Listed here are 7 point defects in crystals that contain zirconium together with their outward shift of the neighbours, defect formation energy and maximum shift of a host atom, as calculated in UPET at the PET-MAD-S 1.6 level.

| crystal | crystal structure | defect | mean outward shift of neighbours (Å) | defect formation energy (eV) | max. shift of a host atom (Å) |
|---|---|---|---|---|---|
| Zr4MoC5 | R-3m | Mo-on-Zr antisite (site 1 of 2), cell of 30 atoms | -0.05 | 2.085 | 0.240 |
| ZrHfC2 | R-3m | Zr vacancy, cell of 27 atoms | 0.11 | 8.976 | 0.106 |
| Zr4CN3 | Pm-3m | Zr vacancy (next to 2 C and 4 N), cell of 31 atoms | 0.08 | 4.487 | 0.080 |
| ZrTi3Si3Ge | Pm | Ti-on-Zr antisite, cell of 32 atoms | -0.05 | 0.336 | 0.071 |
| Zr2CuOs | P4/mmm | Zr-on-Cu antisite, cell of 32 atoms | 0.07 | 1.220 | 0.067 |
| ZrHfGe2S2 | P4mm | S-on-Ge antisite, cell of 24 atoms | 0.02 | -0.107 | 0.059 |
| Zr2CS | P6_3/mmc | S vacancy, cell of 31 atoms | 0.02 | 4.373 | 0.038 |

As a rule, though not always, a larger outward shift of the neighbours comes with a higher defect formation energy. The S-on-Ge antisite in ZrHfGe2S2 does not follow this pattern: its outward shift of the neighbours is larger than that of the Mo-on-Zr antisite in Zr4MoC5 (0.02 Å against -0.05 Å), yet its defect formation energy is lower (-0.107 eV against 2.085 eV). The defects are neutral, and their energies are for atoms exchanged with the pure elements.